Runs in the unnamed plane-wave code with r2SCAN+D3(BJ) gave the density of states near the Fermi level, work function and surface energy of the 9 films with (110) faces listed in the table.

| crystal | crystal structure | film | DOS within 0.2 eV of the Fermi level (states/eV per atom) | work function (eV) | surface energy (J/m²) |
|---|---|---|---|---|---|
| LiAl(110) | Fd-3m | 20.2 Å | 0.155 | 4.1 | 0.99 |
| LiAg(110) | CsCl type | 8.9 Å | 0.294 | 3.4 | 0.97 |
| LaSe(110) | rock salt | 8.5 Å | 0.686 | 2.3 | 1.15 |
| HfCd(110) | P4/nmm | 8.6 Å | 0.743 | 3.8 | 1.80 |
| AgSe(110) | zinc blende | 10.5 Å | 0.834 | 6.0 | 0.46 |
| TiMoN(110) | I4_1md | 4.4 Å | 0.871 | 3.6 | 3.34 |
| TiAlCu2(110) | Heusler | 4.2 Å | 0.881 | 4.4 | 2.31 |
| Zr3Si(110) | P4_2/n | 7.7 Å | 0.910 | 3.4 | 2.13 |
| Ti4Al5Ag(110) | P4/mmm | 6.0 Å | 0.996 | 4.2 | 2.03 |

The density of states near the Fermi level was highest for Ti4Al5Ag(110) (0.996 states/eV per atom) and lowest for LiAl(110) (0.155 states/eV per atom). In most cases, a crystal with a higher density of states near the Fermi level also showed a higher surface energy. Against this tendency, the surface energy of Ti4Al5Ag(110) (2.03 J/m²) was lower than that of TiMoN(110) (3.34 J/m²), even though Ti4Al5Ag(110) had the higher density of states near the Fermi level (0.996 states/eV per atom against 0.871 states/eV per atom). AgSe(110) and LiAl(110) also went against the trend. AgSe(110) had the higher density of states near the Fermi level of the two (0.834 states/eV per atom against 0.155 states/eV per atom), but its surface energy was lower, at 0.46 J/m² against 0.99 J/m² for LiAl(110). Mean density of states near the Fermi level: 0.916 states/eV per atom for the 3 crystals that contain titanium, 0.604 states/eV per atom for the others.